We calculated the density, mean nearest-neighbour distance and formation energy of 14 crystals of space group Imm2 with PBEsol, using VASP 6.6.1, and collect the results in the table below.

| crystal | density (g/cm³) | mean nearest-neighbour distance (Å) | formation energy (eV/atom) |
|---|---|---|---|
| GaSbTe2S | 6.231 | 2.821 | -0.079 |
| GeSb2Te2S2 | 5.527 | 2.604 | -0.080 |
| Ge2SnTeSe2 | 6.118 | 2.768 | -0.237 |
| Cd4HgTe4S | 6.142 | 2.699 | -0.343 |
| Fe3NiB4 | 7.197 | 1.947 | -0.423 |
| Li2GeTe3 | 4.408 | 2.614 | -0.456 |
| Li2SiTe3 | 4.095 | 2.563 | -0.474 |
| In2Se3 | 5.412 | 2.567 | -0.475 |
| TaCrN2 | 11.553 | 2.104 | -0.996 |
| KNO2 | 1.918 | 1.644 | -1.024 |
| Zn2CdSnO4 | 5.556 | 2.048 | -1.057 |
| HfTi2CN2 | 8.455 | 2.135 | -1.633 |
| Nb2VSnO8 | 5.811 | 1.992 | -2.381 |
| ZrHf2SiO8 | 7.424 | 1.911 | -3.290 |

The mean nearest-neighbour distance ranges from 1.644 Å for KNO2 to 2.821 Å for GaSbTe2S. The mean nearest-neighbour distance and the formation energy are positively correlated: where the mean nearest-neighbour distance is larger, the formation energy is usually higher too. This trend is not without exceptions. HfTi2CN2 has a larger mean nearest-neighbour distance than Fe3NiB4 (2.135 Å against 1.947 Å), yet its formation energy is lower (-1.633 eV/atom against -0.423 eV/atom). A comparison of Fe3NiB4 and ZrHf2SiO8 reveals a clear difference in formation energy (-0.423 eV/atom and -3.290 eV/atom) despite nearly equal values of the mean nearest-neighbour distance (1.947 Å and 1.911 Å).